Worked example: maximum zone-centre phonon frequency without LO shift, density, volume per atom and minimum optical phonon frequency of crystals that contain indium

The table below lists the calculated maximum zone-centre phonon frequency without LO shift, density, volume per atom and minimum optical phonon frequency of 8 crystals that contain indium, obtained with r2SCAN in the unnamed code.

```json
[
  {"crystal": "InAs (Pa-3)", "max. phonon at Γ, no LO shift (cm⁻¹)": 214.59, "density (g/cm³)": 6.04, "volume per atom (Å³)": 26.090, "min. optical phonon at Γ (cm⁻¹)": 49},
  {"crystal": "ScGa2InO6 (P-3m1)", "max. phonon at Γ, no LO shift (cm⁻¹)": 686.75, "density (g/cm³)": 5.83, "volume per atom (Å³)": 11.247, "min. optical phonon at Γ (cm⁻¹)": 100},
  {"crystal": "In3BN4 (P-43m)", "max. phonon at Γ, no LO shift (cm⁻¹)": 689.24, "density (g/cm³)": 6.83, "volume per atom (Å³)": 12.496, "min. optical phonon at Γ (cm⁻¹)": 124},
  {"crystal": "ScInSi2O7 (C2)", "max. phonon at Γ, no LO shift (cm⁻¹)": 1151.10, "density (g/cm³)": 4.21, "volume per atom (Å³)": 11.761, "min. optical phonon at Γ (cm⁻¹)": 136},
  {"crystal": "InAu7O4 (C2/m)", "max. phonon at Γ, no LO shift (cm⁻¹)": 581.30, "density (g/cm³)": 11.60, "volume per atom (Å³)": 18.580, "min. optical phonon at Γ (cm⁻¹)": 11},
  {"crystal": "InCo4Sn2Sb (I4/mmm)", "max. phonon at Γ, no LO shift (cm⁻¹)": 234.30, "density (g/cm³)": 8.66, "volume per atom (Å³)": 17.018, "min. optical phonon at Γ (cm⁻¹)": -113},
  {"crystal": "Al5InP6 (P31m)", "max. phonon at Γ, no LO shift (cm⁻¹)": 448.78, "density (g/cm³)": 2.83, "volume per atom (Å³)": 21.317, "min. optical phonon at Γ (cm⁻¹)": 91},
  {"crystal": "InAg (P-3m1)", "max. phonon at Γ, no LO shift (cm⁻¹)": 151.62, "density (g/cm³)": 8.72, "volume per atom (Å³)": 21.213, "min. optical phonon at Γ (cm⁻¹)": 33}
]
```

Of all entries, InAu7O4 shows the highest density (11.60 g/cm³), while Al5InP6 shows the lowest (2.83 g/cm³). Density and minimum optical phonon frequency tend to move in opposite directions here, a higher density mostly coming with a lower minimum optical phonon frequency. In3BN4 runs against this trend. Its density is higher than that of Al5InP6 (6.83 g/cm³ against 2.83 g/cm³), yet its minimum optical phonon frequency is higher (124 cm⁻¹ against 91 cm⁻¹). Both InCo4Sn2Sb and InAg have close values of density (8.66 g/cm³ and 8.72 g/cm³), yet InCo4Sn2Sb has a minimum optical phonon frequency of -113 cm⁻¹ and InAg one of 33 cm⁻¹.

In the table, a negative frequency stands for an imaginary one. An imaginary frequency means that the structure is not stable in this form.